## Calculated band gaps for crystals of space group R3m

The table lists 6 crystals of space group R3m with their band gaps, calculated with TPSS in Quantum ESPRESSO 7.5. A relaxation with PBE preceded these calculations and fixed the structures. The formula alone fixes the mean atomic mass, so this column is not a calculated result.

```
crystal,mean atomic mass (u),band gap (eV)
LiNbO3,29.6,2.949
SrTiO3,36.7,2.311
BaTiO3,46.6,2.790
KLiTa2O6,50.4,2.833
CdZnS2,60.5,1.463
La2CoNi,98.9,0.000
```

A higher mean atomic mass tends to go with a smaller band gap in this table. For KLiTa2O6 and SrTiO3, the mean atomic mass is 50.4 u and 36.7 u, and the band gap is 2.833 eV and 2.311 eV. Here the crystal with the higher mean atomic mass has the larger band gap, against the tendency.